### Crystals that contain indium: calculated mean nearest-neighbour distance, minimum direct gap and formation energy

Below are 16 crystals that contain indium. For each one, VASP calculations at the r2SCAN level give the mean nearest-neighbour distance, minimum direct gap and formation energy shown.

| crystal | mean nearest-neighbour distance (Å) | minimum direct gap (eV) | formation energy (eV/atom) |
|---|---|---|---|
| InI (zinc blende) | 3.3941 | 2.450 | -0.467 |
| In2SbP (P-4m2) | 2.6561 | 0.179 | -0.253 |
| In6As5P (P3m1) | 2.6208 | 0.198 | -0.382 |
| AlIn4As5 (R3m) | 2.5827 | 0.414 | -0.420 |
| AlIn2As3 (Imm2) | 2.5174 | 0.810 | -0.467 |
| AlInAs2 (Pmn2_1) | 2.4943 | 1.146 | -0.501 |
| Li2ScInS4 (P222_1) | 2.4495 | 3.138 | -1.489 |
| CuInS2 (P-4m2) | 2.3570 | 0.350 | -0.647 |
| In4B2Sb3As3 (C2) | 2.3542 | 0.284 | -0.017 |
| Y3Sc2In3N8 (Cm) | 2.3211 | 1.637 | -1.264 |
| YSc6InN8 (C2/m) | 2.2481 | 0.796 | -1.864 |
| YInCd2O5 (P6_3/mmc) | 2.1734 | 1.437 | -2.119 |
| YSc3In4N8 (P3m1) | 2.1400 | 1.326 | -1.000 |
| GaIn3N4 (P3m1) | 2.0770 | 0.282 | -0.206 |
| ScGaIn4N6 (P3) | 2.0624 | 1.206 | -0.494 |
| InTlB2O6 (R-3) | 1.5463 | 2.762 | -2.025 |

- In4B2Sb3As3 has the highest formation energy in the table, -0.017 eV/atom, and YInCd2O5 has the lowest, -2.119 eV/atom.
- Sort the table by formation energy, and the minimum direct gap mostly decreases along it.
- Compare InI and YSc6InN8: the formation energy is -0.467 eV/atom for InI and -1.864 eV/atom for YSc6InN8, while the minimum direct gap is 2.450 eV and 0.796 eV. So InI has the higher formation energy but a larger minimum direct gap.
- The 4 crystals that contain yttrium have a mean formation energy of -1.562 eV/atom. The others average -0.614 eV/atom.